The mean nearest-neighbour distance and transverse speed of sound of crystals that contain germanium as calculated

I used UPET 0.3.1 with PET-OMat-S to calculate the mean nearest-neighbour distance and transverse speed of sound of 14 crystals that contain germanium. The table collects the results. Unlike the other columns, the mean atomic mass comes from the formula, not from the calculations.

| crystal | structure | mean atomic mass (u) | mean nearest-neighbour distance (Å) | transverse speed of sound (km/s) |
|---|---|---|---|---|
| Ti3GeO8 | C2 | 29 | 1.7896 | 3.119 |
| Si3GeC2 | P6_3mc | 30 | 1.9931 | 3.928 |
| Ge5C3 | P3m1 | 50 | 2.0162 | 3.093 |
| Si4Ge3C | P-43m | 43 | 2.1584 | 3.621 |
| CoIrSiGe | P2_1 | 88 | 2.3387 | 2.256 |
| CoNiPt2Ge4 | Pm | 100 | 2.4159 | 2.285 |
| PdIrGe2 | P2_1/c | 111 | 2.4876 | 2.312 |
| ZrHfSiGe | P2_1/m | 93 | 2.6377 | 2.906 |
| ZrTa5NiGe2 | Amm2 | 133 | 2.6404 | 2.469 |
| TaIrRuGe | P4mm | 137 | 2.6423 | 2.265 |
| WMoSi2Ge2 | Amm2 | 80 | 2.6505 | 3.863 |
| ZnAg2GeTe4 | I-4 | 108 | 2.7005 | 1.630 |
| La2Pt2SiGe | Pmm2 | 128 | 2.7093 | 1.559 |
| CaGe2 | CdI2 type | 62 | 2.7260 | 2.708 |

- As a rule, the mean atomic mass falls as the transverse speed of sound rises in this table, though not in every case.
- I note ZrTa5NiGe2 and CoIrSiGe as one departure from the rule. The transverse speed of sound of ZrTa5NiGe2 (2.469 km/s) is higher than that of CoIrSiGe (2.256 km/s), and still its mean atomic mass, 133 u, is higher than 88 u.
- I find another exception in TaIrRuGe versus ZnAg2GeTe4. The transverse speed of sound is higher for TaIrRuGe, 2.265 km/s against 1.630 km/s, but the mean atomic mass of TaIrRuGe (137 u) is higher than that of ZnAg2GeTe4 (108 u).
- The transverse speed of sound ranges from 1.559 km/s for La2Pt2SiGe to 3.928 km/s for Si3GeC2.
- Averaged over the 3 crystals that contain carbon, the transverse speed of sound is 3.547 km/s. For the rest it is 2.488 km/s.
- I would point to Si3GeC2 and WMoSi2Ge2, whose transverse speed of sound is 3.928 km/s and 3.863 km/s, nearly the same, while the mean atomic mass is 30 u for Si3GeC2 and 80 u for WMoSi2Ge2.